**Calculated distance to the site's neighbours and maximum gap near the Fermi level for point defects in crystals that contain silicon**

VASP 6.6.1 was used to calculate distance to the site's neighbours and maximum gap near the Fermi level at the PBE level for 11 point defects in crystals that contain silicon, and the table reports the values obtained.

```
crystal    crystal structure                             defect  mean distance to neighbours (Å)  max. gap near the Fermi level (eV)
ZnSiH6                  Imma          O-doped, cell of 32 atoms                           1.6237                               1.591
ZnSiN2                   R3m          O-doped, cell of 28 atoms                           1.6502                               0.767
TiSiO4                  Pnc2          V-doped, cell of 24 atoms                           1.9431                               1.200
SiC                   P6_3mc                            4.17% B                           1.9570                               1.360
Si                   diamond                            1.85% C                           2.0404                               0.319
Al2SiO5                  P-1         Mg-doped, cell of 32 atoms                           2.0503                               5.347
Si2GeN4                   Pm                           12.5% Sb                           2.0681                               1.675
SiO2                P4_2/mnm         Bi-doped, cell of 24 atoms                           2.1207                               2.027
Mg2SiSnN4                 C2         Bi-doped, cell of 32 atoms                           2.2443                               1.114
SiP                        –  As-doped, sheet, cell of 36 atoms                           2.3912                               1.851
Si7Ge                   C2/m                           7.14% In                           2.5775                               0.282
```

Maximum gap near the Fermi level and distance to the site's neighbours do not follow each other in any evident way here. Distance to the site's neighbours ranges from 1.6237 Å for O-doped ZnSiH6 to 2.5775 Å for Si7Ge with 7.14% In.